The table lists the calculated effective electron mass and band gap of 7 crystals of four elements. All values were obtained with PBE+D4 in CP2K. Structural relaxation was done in advance, with PBE+D3(BJ).

```
crystal     structure  electron mass (mₑ)  band gap (eV)
Bi3SbS4Br4         Pm                 0.4            1.7
BiSbS2Br2      Pmn2_1                 0.4            1.7
BiSb3S4Br4         Pm                 0.4            1.6
Sb2SeSI2       Pmn2_1                 0.3            1.4
Ga3InSe2S2       P3m1                 0.1            0.9
GaInSeS           R3m                 0.1            0.5
GaIn3Se3S        P3m1                 0.1            0.5
```

The 3 crystals that contain indium have a mean band gap of 0.6 eV, the others a mean of 1.6 eV. As a tendency, the crystals with the larger effective electron masses also have the larger band gaps.

As a rule, PBE+D4 yields band gaps smaller than those measured.